Volume per atom and density of states near the Fermi level, computed for crystals of space group Pm-3m

The table below lists volume per atom and density of states near the Fermi level for 7 crystals of space group Pm-3m, all calculated with LDA in ABINIT.

```json
[
  {"crystal": "As", "volume per atom (Å³)": 19.1, "DOS within 0.2 eV of the Fermi level (states/eV per atom)": 0.40},
  {"crystal": "Sn", "volume per atom (Å³)": 27.2, "DOS within 0.2 eV of the Fermi level (states/eV per atom)": 0.55},
  {"crystal": "Mg3PbB", "volume per atom (Å³)": 19.2, "DOS within 0.2 eV of the Fermi level (states/eV per atom)": 0.50},
  {"crystal": "Ti3PbB", "volume per atom (Å³)": 15.5, "DOS within 0.2 eV of the Fermi level (states/eV per atom)": 0.73},
  {"crystal": "Hf3PbB", "volume per atom (Å³)": 18.4, "DOS within 0.2 eV of the Fermi level (states/eV per atom)": 0.53},
  {"crystal": "Ge", "volume per atom (Å³)": 18.5, "DOS within 0.2 eV of the Fermi level (states/eV per atom)": 0.46},
  {"crystal": "Bi", "volume per atom (Å³)": 32.7, "DOS within 0.2 eV of the Fermi level (states/eV per atom)": 0.52}
]
```

In this set, the volume per atom does not follow the density of states near the Fermi level in any recognizable way. Averaged over the 3 crystals that contain lead, the density of states near the Fermi level is 0.59 states/eV per atom, against 0.48 states/eV per atom for the rest. Between As, at 0.40 states/eV per atom, and Ti3PbB, at 0.73 states/eV per atom, lie all other densities of states near the Fermi level of the table.